# Data brief: density and lattice parameter a of crystals with the bcc structure

Using optB88-vdW in VASP 6.6.1, the density and lattice parameter a were calculated for 7 crystals with the bcc structure, and the results are tabulated below.

```
crystal,density (g/cm³),a (Å)
Pt,20.316,3.171
Ta,16.524,3.313
Mo,10.062,3.164
Mn,8.461,2.783
Nb,8.442,3.319
Fe,8.260,2.821
Ti,4.710,3.232
```

The largest lattice parameter a belongs to Nb and the smallest lattice parameter a to Mn. The density does not follow the lattice parameter a in any clear way here. A similar lattice parameter a does not mean a similar density. For Pt and Mo the lattice parameter a is 3.171 Å and 3.164 Å, but the density is 20.316 g/cm³ and 10.062 g/cm³.